## Band gap, density and volume per atom of crystals of space group P1

For 9 crystals of space group P1, the band gap, density and volume per atom below were calculated with PBEsol using VASP. The formula, not the calculation, gives the mean atomic mass.

| crystal | band gap (eV) | mean atomic mass (u) | density (g/cm³) | volume per atom (Å³) |
|---|---|---|---|---|
| MnIrB2P2 | 0.00 | 55.1 | 8.07 | 11.3 |
| Zr3Hf3O2 | 0.00 | 105.1 | 10.24 | 17.0 |
| AlGaAsN | 0.00 | 46.4 | 4.73 | 16.3 |
| AuPtGe2Sn6 | 0.00 | 125.0 | 9.17 | 22.6 |
| MgZn5Hg2Te4S4 | 0.00 | 86.9 | 5.68 | 25.4 |
| Zr3HfS8 | 0.52 | 59.1 | 4.97 | 19.7 |
| Cs2BiSbO4 | 2.17 | 82.6 | 5.79 | 23.7 |
| La2B4BrClO8 | 4.14 | 35.3 | 4.33 | 13.5 |
| La2YScBe4O10 | 4.23 | 33.8 | 5.26 | 10.7 |

Crystals with a higher mean atomic mass mostly have a larger volume per atom. Zr3Hf3O2 and Cs2BiSbO4 run against the tendency. Zr3Hf3O2 has the higher mean atomic mass, 105.1 u against 82.6 u, yet the smaller volume per atom, 17.0 Å³ against 23.7 Å³. MgZn5Hg2Te4S4 has the largest volume per atom in the table (25.4 Å³), La2YScBe4O10 the smallest volume per atom (10.7 Å³). These calculations say nothing about whether every crystal listed can be made. Some of them exist only on paper.